Calculations with PBEsol in GPAW 26.7.0 give the electron affinity and minimum direct gap of the 9 films with (111) faces that contain fluorine listed here.

```
crystal        crystal structure                              film  electron affinity (eV)  minimum direct gap (eV)
Sr3H2F4(111)                   –            10 Å, H at the surface                    1.24                     4.71
SrF2(111)               fluorite                             6.6 Å                    1.31                     6.49
CaF2(111)               fluorite                             6.3 Å                    1.36                     6.90
CaClF(111)                     –             8 Å, F at the surface                    1.55                     5.02
SnF2(111)               fluorite                            16.7 Å                    2.57                     3.15
PbF2(111)               fluorite                             3.4 Å                    2.85                     4.11
Sr3Cl2F4(111)                  –           10 Å, Cl at the surface                    3.26                     5.34
Si3F(111)                      –   9 Å, H-capped, F at the surface                    5.78                     1.27
Ge4F(111)                      –  13 Å, H-capped, F at the surface                    6.88                     0.20
```

- The minimum direct gap ranges from 0.20 eV for Ge4F(111) to 6.90 eV for CaF2(111).
- On the whole, the crystals whose electron affinity is larger are those whose minimum direct gap is smaller.
- CaF2(111) and Sr3H2F4(111) go against this tendency. The electron affinity of CaF2(111) is larger (1.36 eV against 1.24 eV), while its minimum direct gap is larger: 6.90 eV against 4.71 eV.
- The 3 crystals that contain strontium have a mean minimum direct gap of 5.51 eV, compared with 3.44 eV for the others.